Results for germanium-doped crystals that contain aluminium: distance to the site's neighbours, change in volume per atom and substitution energy

The table gives distance to the site's neighbours, change in volume per atom and substitution energy for 7 germanium-doped crystals that contain aluminium, calculated with PET-OMAD-S in UPET.

```
crystal	crystal structure	defect	mean distance to neighbours (Å)	change in volume (%)	substitution energy (eV)
AlInSbAs	R3m	Ge-doped, cell of 28 atoms	2.65	0.87	1.145
NaAlSi	P4/nmm	Ge-doped, cell of 24 atoms	2.57	0.74	0.609
Al2GaBSb4	P3m1	Ge-doped, cell of 32 atoms	2.64	0.10	0.600
Al5CuW2	P4/mmm	Ge-doped, cell of 32 atoms	2.75	-0.07	0.414
Al	P6_3/mmc	Ge-doped, +2% biaxial strain in the (0001) plane, cell of 36 atoms	2.88	0.07	0.296
Ta6AlSiC4	P-6m2	Ge-doped, cell of 48 atoms	2.69	0.25	0.245
TiNb3Al2C2	P3m1	Ge-doped, cell of 32 atoms	2.95	-0.35	-0.344
```

The substitution energy ranges from -0.344 eV for Ge-doped TiNb3Al2C2 to 1.145 eV for Ge-doped AlInSbAs. On the whole, the substitution energy is lower where the distance to the site's neighbours is larger. Not every pair follows the tendency. Ge-doped AlInSbAs has a larger distance to the site's neighbours than Ge-doped NaAlSi (2.65 Å and 2.57 Å), but its substitution energy is higher (1.145 eV and 0.609 eV). The energies refer to neutral defects and to exchange of atoms with the pure elements.